Crystals of three elements: elastic constant C11, elastic constant C44 and maximum zone-centre phonon frequency without LO shift

The table below lists the elastic constant C11, elastic constant C44 and maximum zone-centre phonon frequency without LO shift of 17 crystals of three elements, which we calculate with MACE-MPA-0+D3(BJ) in MACE. The formula fixes the mean atomic mass, so this column does not depend on the calculations.

```
crystal,mean atomic mass (u),C11 (GPa),C44 (GPa),"max. phonon at Γ, no LO shift (cm⁻¹)"
BiSb5Se6 (P3m1),108,73.00,24.3,193
CdPb3O4 (P4mm),100,61.45,10.0,493
KNbSe3 (R3m),74,52.37,0.0,220
LuTaO4 (I-4m2),70,344.32,30.5,679
LiInSe2 (P-4m2),70,69.73,21.7,390
Al4Sb3As (P-43m),69,87.68,36.4,316
MgZnSe2 (P6_3mc),62,86.14,16.4,328
Mg3Zn2Se5 (I4/mmm),60,135.16,41.1,268
Zn5TeC2 (P-62m),60,81.14,8.9,617
Hf3Si3N8 (P-6),52,158.41,22.2,821
NaTaO3 (P4/mbm),50,230.94,84.1,914
LaSc2N3 (P-3m1),45,299.24,113.7,596
Sc3In2N5 (R-3m),43,391.26,101.7,570
MgZn5O6 (P31m),37,197.91,35.1,525
MgZn5O6 (R3),37,197.72,35.6,525
SiGe5N8 (I-4),36,275.64,134.5,855
SiC5N8 (R-3m),14,662.07,118.5,1289
```

The maximum zone-centre phonon frequency without LO shift is highest for SiC5N8, at 1289 cm⁻¹, and lowest for BiSb5Se6, at 193 cm⁻¹. The table shows a general tendency for the maximum zone-centre phonon frequency without LO shift to increase along with the elastic constant C11, although not in every case. An exception is Mg3Zn2Se5: its elastic constant C11 of 135.16 GPa is higher than that of CdPb3O4 (61.45 GPa), while its maximum zone-centre phonon frequency without LO shift of 268 cm⁻¹ is lower than that of CdPb3O4 (493 cm⁻¹). Likewise, Sc3In2N5 has a higher elastic constant C11 than Hf3Si3N8 (391.26 GPa versus 158.41 GPa) and still has a maximum zone-centre phonon frequency without LO shift that is lower, with 570 cm⁻¹ against 821 cm⁻¹.